Crystals of space group Pmc2_1 and their formation energy and maximum atomic spin moment

Below are 8 crystals of space group Pmc2_1. The columns give their formation energy and maximum atomic spin moment. These values come from PBE calculations in VASP. The mean atomic mass is a property of the formula. The calculations do not produce it.

| crystal | formation energy (eV/atom) | max. spin moment of an atom (μB) | mean atomic mass (u) |
|---|---|---|---|
| NbCoPtSi3 | −0.506 | 0.0 | 72 |
| VAuPtSi3 | −0.400 | 0.0 | 88 |
| VFe2NiP2 | −0.425 | 2.4 | 47 |
| Y6CoNi | −0.201 | 0.0 | 81 |
| Co2MoGe3 | −0.124 | 0.4 | 72 |
| Fe3NiAs2 | −0.073 | 2.3 | 63 |
| FeMo2B2 | −0.453 | 1.8 | 54 |
| ZrMnSi | −0.697 | 2.1 | 58 |

The mean maximum atomic spin moment is 2.2 μB for the 3 crystals that contain iron. It is 0.5 μB for the others. Crystals with a larger maximum atomic spin moment mostly have a lower mean atomic mass. This is a tendency, not a strict rule. Compare Fe3NiAs2 with FeMo2B2. The maximum atomic spin moment is larger for Fe3NiAs2, at 2.3 μB against 1.8 μB. The mean atomic mass of Fe3NiAs2, 63 u, is nevertheless higher than that of FeMo2B2, 54 u.